### Calculated maximum gap near the Fermi level, maximum atomic spin moment, distance to the site's neighbours and change in volume per atom of point defects in crystals that contain oxygen

For this exercise we take 8 point defects in crystals that contain oxygen and tabulate their maximum gap near the Fermi level, maximum atomic spin moment, distance to the site's neighbours and change in volume per atom, values that were calculated with r2SCAN+D3(BJ) using the unnamed code.

| crystal | crystal structure | defect | max. gap near the Fermi level (eV) | max. spin moment of an atom (μB) | mean distance to neighbours (Å) | change in volume (%) |
|---|---|---|---|---|---|---|
| ScTaO4 | P2/c | 12.5% Hf | 4.563 | 0.2 | 2.08 | 0.836 |
| TiAl2O5 | Cmcm | Zn-doped, cell of 48 atoms | 3.037 | 0.2 | 2.02 | 1.212 |
| AlGa3O6 | R3 | Hg-doped, cell of 40 atoms | 2.908 | 0.2 | 2.23 | 2.651 |
| LiTaO3 | R3c | 25% Te | 2.275 | 0.2 | 2.04 | 1.169 |
| ZrO2 | P4_2/nmc | Re-doped, cell of 48 atoms | 2.125 | 0.6 | 1.99 | -0.989 |
| Ta2O5 | Cmmm | Na-doped, cell of 28 atoms | 1.464 | 0.7 | 2.30 | 1.078 |
| HgO | Pnma | Au-doped, cell of 32 atoms | 0.511 | 0.4 | 2.04 | -1.252 |
| SrRu2O6 | P-31m | Cl-doped, cell of 27 atoms | 0.272 | 1.6 | 2.44 | 4.764 |

The maximum gap near the Fermi level ranges from 0.272 eV for Cl-doped SrRu2O6 up to 4.563 eV for ScTaO4 with 12.5% Hf. Broadly speaking, the crystals with a larger maximum gap near the Fermi level are those with a smaller maximum atomic spin moment, though the link is a tendency rather than a rule. Re-doped ZrO2 and Au-doped HgO go against this tendency. Re-doped ZrO2 has the larger maximum gap near the Fermi level (2.125 eV against 0.511 eV), yet its maximum atomic spin moment is larger: 0.6 μB against 0.4 μB.